This memo covers 13 crystals of three elements. Their electronic permittivity and c-axis thermal expansion coefficient at 300 K were calculated with VASP using PBEsol, and the results are tabulated below.

```
crystal   structure  electronic relative permittivity  c-axis thermal expansion coefficient at 300 K (×10⁻⁶/K)
CaMg2As2      P-3m1                               9.2                                                       18
NaTaN2         R-3m                               9.0                                                       19
RbScSe2        R-3m                               6.7                                                       19
GaAlN2         R-3m                               6.3                                                        9
AlAgO2         R-3m                               6.0                                                        4
ZnBeS2         P3m1                               5.7                                                        5
K2PdC2        P-3m1                               5.7                                                       -9
AlCuO2         R-3m                               5.7                                                        2
KNbO3           R3m                               5.6                                                        3
ZrHfO4       I4_1/a                               5.4                                                       14
Y2SO2         P-3m1                               5.2                                                       10
Sr2NCl         R-3m                               4.8                                                       19
LaPO4      I4_1/amd                               3.4                                                        5
```

For the 3 entries that contain nitrogen, the mean c-axis thermal expansion coefficient at 300 K is 16 ×10⁻⁶/K. The remaining entries have a mean of 7 ×10⁻⁶/K. Comparing c-axis thermal expansion coefficient at 300 K with electronic permittivity across the table shows no obvious pattern.